Calculated elastic constant C44, bulk modulus and elastic constant C11 of crystals of space group P3m1

For 14 crystals of space group P3m1, MACE 0.3.16 calculations at the MACE-MPA-0 level give the elastic constant C44, bulk modulus and elastic constant C11 shown below. Some of these crystals exist only on paper, and calculations like these do not show which can be made.

| crystal | C44 (GPa) | bulk modulus (GPa) | C11 (GPa) |
|---|---|---|---|
| Ge2Sn2Pb3C3 | 6 | 60.97 | 98 |
| LiInSe2 | 9 | 29.22 | 54 |
| MgHgTe2 | 11 | 34.05 | 55 |
| FeCuSe2 | 12 | 54.89 | 62 |
| CdHg2S3 | 13 | 49.46 | 76 |
| Co2Ag5Pd2Sn3 | 15 | 91.42 | 151 |
| Al3In3As4N2 | 24 | 72.67 | 89 |
| CaAlCdSi2 | 25 | 48.65 | 86 |
| ZnBe3Se2S2 | 36 | 80.22 | 136 |
| Al3NiCuRu | 46 | 164.09 | 279 |
| Ti2TaWN4 | 77 | 332.83 | 584 |
| Hf2Mo2CN3 | 88 | 263.16 | 405 |
| WMoSiC | 88 | 232.09 | 344 |
| TiTaMoC3 | 223 | 320.74 | 553 |

The elastic constant C11 is mostly higher where the bulk modulus is higher. Against this tendency, the bulk modulus of FeCuSe2 exceeds that of CaAlCdSi2 (54.89 GPa against 48.65 GPa), while its elastic constant C11 is lower: 62 GPa against 86 GPa. Mean elastic constant C11: 434 GPa for the 3 crystals that contain molybdenum, 152 GPa for the rest. The highest elastic constant C11 belongs to Ti2TaWN4 (584 GPa), the lowest to LiInSe2 (54 GPa).